For 12 crystals that contain nitrogen, the table gives the band gap, mean nearest-neighbour distance and density obtained from revPBE+D3(BJ) calculations in SIESTA. Unlike the other columns, the mean atomic mass comes from the formula rather than from the calculations.

| crystal | band gap (eV) | mean nearest-neighbour distance (Å) | mean atomic mass (u) | density (g/cm³) |
|---|---|---|---|---|
| H4NF (P6_3mc) | 6.5 | 1.162 | 6.17 | 1.0 |
| Li2PNO2 (Cmc2_1) | 6.0 | 1.702 | 15.14 | 2.7 |
| AlN (wurtzite) | 4.5 | 1.880 | 20.49 | 3.3 |
| ZnSiN2 (Pna2_1) | 3.7 | 1.812 | 30.37 | 4.9 |
| Sr2BBrN2 (R-3m) | 2.8 | 2.058 | 48.99 | 3.8 |
| AlIn2N3 (Cmc2_1) | 1.1 | 1.986 | 49.77 | 6.0 |
| ZnSiN2 (P3m1) | 0.9 | 1.778 | 30.37 | 4.9 |
| ZnSnN2 (Pna2_1) | 0.3 | 2.058 | 53.03 | 6.4 |
| GaInN2 (R3m) | 0.2 | 2.013 | 53.14 | 6.4 |
| La2SnS2N2 (P-6m2) | 0.0 | 2.509 | 69.81 | 5.7 |
| Sn3N4 (P6_3/m) | 0.0 | 2.057 | 58.88 | 5.7 |
| ZnSnN2 (P3m1) | 0.0 | 2.052 | 53.03 | 6.4 |

The largest mean nearest-neighbour distance in the table belongs to La2SnS2N2 (2.509 Å), the smallest to H4NF (1.162 Å). Where the mean atomic mass is higher, the mean nearest-neighbour distance is usually larger too. An exception is GaInN2 against Sr2BBrN2: GaInN2 has the higher mean atomic mass of the two (53.14 u against 48.99 u), yet its mean nearest-neighbour distance of 2.013 Å is smaller than that of Sr2BBrN2 (2.058 Å). The band gaps here come from revPBE+D3(BJ), which usually gives values smaller than measured.